# The minimum direct gaps of crystals of the CdI2 type

I ran LDA calculations in Elk 10.4.9 for 9 crystals of the CdI2 type, and the table collects the resulting minimum direct gaps. The structures themselves come from an earlier relaxation with PBE+D3(BJ). No calculation lies behind the mean atomic mass. The formula fixes it.

```
crystal  minimum direct gap (eV)  mean atomic mass (u)
HfO2                        4.69                    70
MgBr2                       4.03                    61
SiS2                        1.83                    31
HfS2                        1.63                    81
SnO2                        1.69                    50
MgI2                        3.48                    93
PtO2                        1.82                    76
SnS2                        1.46                    61
MgCl2                       5.18                    32
```

Knowing the minimum direct gap of a crystal in this table does not help much in guessing its mean atomic mass. Consider MgCl2 5.18 eV, MgBr2 4.03 eV, MgI2 3.48 eV. Each step swaps one element for the next one down its group, and each step brings a fall in minimum direct gap. I find SiS2 and PtO2 close in minimum direct gap (1.83 eV and 1.82 eV) but well apart in mean atomic mass (31 u and 76 u).